Calculated effective electron mass, band gap and density of crystals of space group I-4m2 that contain chlorine

This section turns to 6 crystals of space group I-4m2 that contain chlorine, whose effective electron mass, band gap and density were computed with PBEsol as implemented in VASP and are listed in the table that follows.

| crystal | electron mass (mₑ) | band gap (eV) | density (g/cm³) |
|---|---|---|---|
| Mg4SbNCl2 | 0.17 | 0.51 | 3.251 |
| SnBN2Cl | 0.24 | 0.92 | 4.790 |
| Mg4AsNCl2 | 0.20 | 1.18 | 3.033 |
| TiBN2Cl | 1.52 | 1.30 | 3.433 |
| Mg4PNCl2 | 0.23 | 1.56 | 2.607 |
| KNaHCl | 0.79 | 3.58 | 1.751 |

Of all the crystals listed, KNaHCl shows the largest band gap (3.58 eV), while the smallest band gap belongs to Mg4SbNCl2 (0.51 eV). On the whole, crystals with a higher density tend to have a smaller band gap, although the tendency is not without exceptions. SnBN2Cl runs against this tendency: its density of 4.790 g/cm³ is higher than that of Mg4SbNCl2 (3.251 g/cm³), yet its band gap, 0.92 eV, is larger than the 0.51 eV found for Mg4SbNCl2. A steady decline in the band gap is found along Mg4PNCl2 1.56 eV, Mg4AsNCl2 1.18 eV, Mg4SbNCl2 0.51 eV, where one element is exchanged for the next one down its group.

Whether all of these crystals can be prepared is not something these calculations reveal, and several of them exist so far only on paper.